# Computed values for crystals that contain carbon: transverse speed of sound, maximum zone-centre phonon frequency without LO shift and shear modulus

Here we turn to 8 crystals that contain carbon, whose transverse speed of sound, maximum zone-centre phonon frequency without LO shift and shear modulus were calculated with MACE-MPA-0. All calculations were made in MACE 0.3.16, and the table below sets out the results.

```
crystal             transverse speed of sound (km/s)  max. phonon at Γ, no LO shift (cm⁻¹)  shear modulus (GPa)
ThC (rock salt)                                 2.47                                    71                   65
Zr6AlSnC2 (Fm-3m)                               3.20                                   410                   65
Ti4AlAsC2 (P-6m2)                               4.27                                   540                   89
TiTaSiC (R3m)                                   2.71                                   547                   60
Ni8CN (Fm-3m)                                   3.19                                   600                   82
HfTa3C2 (P6_3/mmc)                              2.01                                   609                   58
ZrHf5C6 (C2/m)                                  4.17                                   649                  201
Si2CO6 (C2)                                     4.92                                  1141                   68
```

Crystals with a higher transverse speed of sound tend to have a higher shear modulus as well, though the rule is not without exceptions. Si2CO6 is an exception: its transverse speed of sound is higher than that of ZrHf5C6 (4.92 km/s against 4.17 km/s), yet its shear modulus is lower, 68 GPa against 201 GPa. Of all the crystals in the table, Si2CO6 has the highest transverse speed of sound, 4.92 km/s, and HfTa3C2 the lowest, 2.01 km/s.